# Calculated change in volume per atom and distance to the site's neighbours of point defects in crystals that contain phosphorus

For 12 point defects in crystals that contain phosphorus, the change in volume per atom and distance to the site's neighbours were determined by calculation. The method was PBEsol and the code was GPAW 26.7.0.

```
crystal     crystal structure                      defect  change in volume (%)  mean distance to neighbours (Å)
Al3In2AsP4               Imm2                    12.5% Si                  0.98                             2.50
Al4AsP3                    Pm                      25% Zn                 -1.22                             2.37
NbP                    I4_1md                    5.56% Se                  0.66                             2.57
Al3Sb2P                  Imm2                    16.7% Si                 -1.64                             2.49
CdSiP2                  I-42d                      25% Zn                 -2.57                             2.40
AlBP2                     R3m  Ge-doped, cell of 28 atoms                  3.68                             2.42
Zn2PBr                   P3m1  Te-doped, cell of 36 atoms                  2.36                             2.60
CoP3                     Im-3                      25% Zn                  5.27                             2.41
NbFeP            half-Heusler                    12.5% Te                  2.89                             2.46
LiFeP                  P4/nmm                      25% Sb                  7.58                             2.47
LaFe4P12                 Im-3                      25% Ru                  2.69                             2.33
AlInP2                   P3m1                    16.7% Zn                 -0.50                             2.39
```

The largest change in volume per atom in the table belongs to LiFeP with 25% Sb (7.58 %), and the smallest to CdSiP2 with 25% Zn (-2.57 %). For the crystals listed, knowledge of the change in volume per atom gives little indication of the distance to the site's neighbours. Averaged over the 3 crystals that contain iron, the change in volume per atom is 4.39 %. For the other crystals the mean is 0.78 %.